Calculated mean nearest-neighbour distance, Fermi velocity and basal-plane product of resistivity and mean free path of crystals that contain titanium

Values: mean nearest-neighbour distance, Fermi velocity and basal-plane product of resistivity and mean free path of 12 crystals that contain titanium, obtained from PBE calculations run in VASP 6.6.1. The mean atomic mass follows directly from the formula.

| crystal | mean nearest-neighbour distance (Å) | mean Fermi velocity (×10⁵ m/s) | basal-plane product of resistivity and mean free path (×10⁻¹⁶ Ω m²) | mean atomic mass (u) |
|---|---|---|---|---|
| TiWC (R3m) | 2.1113 | 2.582 | 14.76 | 81.24 |
| ZrTiC2 (R-3m) | 2.2438 | 5.491 | 28.73 | 40.78 |
| TiTaB2 (R-3m) | 2.2762 | 6.531 | 9.02 | 62.61 |
| TiAlP2 (P-4m2) | 2.4023 | 2.201 | 20.05 | 34.20 |
| TiS (P4/nmm) | 2.4686 | 2.533 | 7.06 | 39.96 |
| TiCo (R-3m) | 2.4874 | 3.584 | 11.72 | 53.40 |
| TiAlAs2 (P-4m2) | 2.5021 | 2.015 | 23.32 | 56.17 |
| HfTiSi2 (R-3m) | 2.5852 | 4.025 | 50.12 | 70.63 |
| Ti2AlCo (P4/mmm) | 2.6338 | 1.913 | 10.16 | 45.41 |
| TiAl2W (P4/mmm) | 2.7625 | 3.322 | 11.17 | 71.42 |
| TiTe2 (CdI2 type) | 2.7801 | 3.966 | 19.25 | 101.02 |
| TiTaAl2 (P4/mmm) | 2.8294 | 4.755 | 9.85 | 70.70 |

The largest basal-plane product of resistivity and mean free path belongs to HfTiSi2 (50.12 ×10⁻¹⁶ Ω m²), the smallest to TiS (7.06 ×10⁻¹⁶ Ω m²). Here mean nearest-neighbour distance and basal-plane product of resistivity and mean free path vary without a clear connection.